The table lists the density, band gap and volume per atom of 10 crystals of space group I-42m, calculated with PBE in VASP. The mean atomic mass is not a calculated result. It follows from the formula.

\begin{tabular}{lrrrr}
\hline
crystal & density (g/cm³) & mean atomic mass (u) & band gap (eV) & volume per atom (Å³) \\
\hline
LaGa2BiO6 & 8.0 & 58 & 2.447 & 12.0 \\
LaSc2BiO6 & 6.6 & 53 & 2.204 & 13.4 \\
TiCu4S4 & 4.5 & 48 & 1.431 & 17.6 \\
KTaAg2S4 & 4.5 & 71 & 1.256 & 26.2 \\
RbNa3O12 & 2.5 & 22 & 0.000 & 14.5 \\
Ga4As3N & 5.4 & 65 & 0.000 & 20.1 \\
ZnCdSn2Sb4 & 5.5 & 113 & 0.000 & 34.3 \\
ZnAu2GeS4 & 6.3 & 83 & 0.000 & 21.9 \\
Ag2AuAsO4 & 7.5 & 69 & 0.000 & 15.2 \\
Mo3P & 9.0 & 80 & 0.000 & 14.6 \\
\hline
\end{tabular}

Volume per atom ranges from 12.0 Å³ for LaGa2BiO6 to 34.3 Å³ for ZnCdSn2Sb4. Crystals with a higher mean atomic mass mostly have a larger volume per atom as well. Mo3P and Ga4As3N do not fit. The mean atomic mass is higher for Mo3P (80 u against 65 u), while the volume per atom of Mo3P is smaller (14.6 Å³ against 20.1 Å³). LaGa2BiO6 and TiCu4S4 also break the trend. LaGa2BiO6 has the higher mean atomic mass, 58 u against 48 u, yet its volume per atom is smaller than that of TiCu4S4, 12.0 Å³ against 17.6 Å³. Mean volume per atom: 13.8 Å³ for the 4 crystals that contain oxygen, 22.4 Å³ for the rest.

These results say nothing about whether all the crystals can be made, and some are purely hypothetical.